Calculated values of lattice thermal conductivity at 300 K and longitudinal speed of sound, crystals of three elements

This table collects calculated lattice thermal conductivity at 300 K and longitudinal speed of sound for 8 crystals of three elements. The calculations used PBEsol and were carried out in VASP.

| crystal | structure | lattice thermal conductivity at 300 K (W/(m K)) | longitudinal speed of sound (km/s) |
|---|---|---|---|
| AlB3P4 | P-43m | 92.1 | 9.890 |
| GaInP2 | P3m1 | 41.4 | 5.278 |
| LiAlO2 | R-3m | 24.2 | 9.316 |
| ZnBeTe2 | Pmc2_1 | 17.8 | 4.175 |
| LaLuO3 | P3m1 | 4.1 | 4.565 |
| BaLiBi | P-6m2 | 3.0 | 3.033 |
| CsScSe2 | R-3m | 2.6 | 3.936 |
| K4ZnP2 | R-3m | 1.3 | 3.874 |

Crystals with a higher longitudinal speed of sound tend to have a higher lattice thermal conductivity at 300 K as well, though not without exception. LiAlO2 is an exception to this: its longitudinal speed of sound is higher than that of GaInP2 (9.316 km/s against 5.278 km/s), yet its lattice thermal conductivity at 300 K is lower (24.2 W/(m K) against 41.4 W/(m K)). Across the table, AlB3P4 is at the top end of the longitudinal speed of sound range with 9.890 km/s, and BaLiBi is at the bottom end with 3.033 km/s.